# Crystals that contain nitrogen compared by minimum direct gap and density

Below are minimum direct gap and density of 18 crystals that contain nitrogen, calculated with PBE using VASP. Mean atomic mass comes straight from the formula, not from the calculations.

| crystal | structure | minimum direct gap (eV) | mean atomic mass (u) | density (g/cm³) |
|---|---|---|---|---|
| ScAlGa4N6 | Cm | 2.563 | 36.24 | 5.00 |
| ScAlInN3 | I4mm | 1.018 | 38.13 | 5.65 |
| Y3Sc2In3N8 | Pm | 1.374 | 50.82 | 5.14 |
| YSc2Al2N5 | Cm | 1.443 | 30.28 | 4.53 |
| GaAl3N4 | P6_3mc | 3.391 | 25.84 | 3.93 |
| La2Si3N4O3 | P-42_1m | 3.176 | 38.84 | 4.90 |
| Hf4SN4O | Cm | 3.194 | 81.80 | 6.57 |
| LuAlGaN3 | Imm2 | 1.693 | 52.28 | 8.11 |
| Y2Al5BN8 | P3m1 | 2.248 | 27.22 | 3.83 |
| GaAlN2 | Pmc2_1 | 2.836 | 31.18 | 4.63 |
| Sc5AlN6 | R3 | 1.823 | 27.98 | 3.56 |
| ZnSnN2 | R-3m | 0.619 | 53.03 | 7.59 |
| Ge2SnN4 | Pm | 0.858 | 45.71 | 5.43 |
| ZnSiN2 | P2_1/c | 3.185 | 30.37 | 4.52 |
| HfSi4GeN8 | Pm | 2.841 | 33.97 | 4.71 |
| Sc2GaInN4 | P2/m | 1.834 | 41.31 | 5.96 |
| HfSi4GeN8 | I-4 | 2.391 | 33.97 | 5.16 |
| YAl5N6 | R32 | 2.148 | 25.65 | 3.81 |

LuAlGaN3 has the highest density (8.11 g/cm³), Sc5AlN6 the lowest (3.56 g/cm³). Where the density is higher, the mean atomic mass is mostly higher as well.

ScAlInN3 breaks the pattern relative to Y3Sc2In3N8, with a higher density (5.65 g/cm³ vs 5.14 g/cm³) but a lower mean atomic mass (38.13 u vs 50.82 u). Y3Sc2In3N8 has heavier atoms than ScAlInN3 but is still less dense. Its atoms take up more room, 16.4 Å³ against 11.2 Å³, and with density being mean atomic mass over volume per atom, that settles it. PBE usually gives volumes slightly larger than measured, and so densities slightly too low.